### Change in volume per atom and distance to the site's neighbours of point defects in crystals that contain tungsten: calculated values

The following table holds the change in volume per atom and distance to the site's neighbours of 13 point defects in crystals that contain tungsten. The values come from calculations in SevenNet 0.13.0 with SevenNet-0.

```
crystal     crystal structure                                               defect  change in volume (%)  mean distance to neighbours (Å)
WMo                      Pmmm                                             6.25% Zr                 1.097                             2.87
WMoO6                    P4mm                                              16.7% N                 3.239                             1.76
Fe2W                 P6_3/mmc                                             8.33% Hf                 1.325                             2.83
CoWSi4                 P4/mmm                           Ni-doped, cell of 24 atoms                 0.193                             2.37
TaCo6W                  P-6m2  8.33% Ni, +0.75% biaxial strain in the (0001) plane                 0.011                             2.55
Ti3WO8                   Cmmm                           Cl-doped, cell of 24 atoms                 5.489                             2.44
ReWO6                    Pmma                            N-doped, cell of 32 atoms                 0.427                             1.87
WMoSi2Ge2                Cmmm                           Ga-doped, cell of 36 atoms                -0.013                             2.69
WMo2                CdI2 type                           Ti-doped, cell of 27 atoms                 0.156                             2.77
TaWMoN3                    R3                           Mn-doped, cell of 24 atoms                -1.335                             2.21
WMoN2                    P3m1                                              12.5% S                 5.894                             2.53
HfWCN                    P3m1                                              11.1% S                 2.038                             2.41
Ti3Al2W3C4              P-3m1                                             16.7% Fe                -1.018                             2.93
```

Of all entries, WMoN2 with 12.5% S has the largest change in volume per atom (5.894 %) and Mn-doped TaWMoN3 the smallest change in volume per atom (-1.335 %). In this set, the change in volume per atom does not follow the distance to the site's neighbours in any clear way.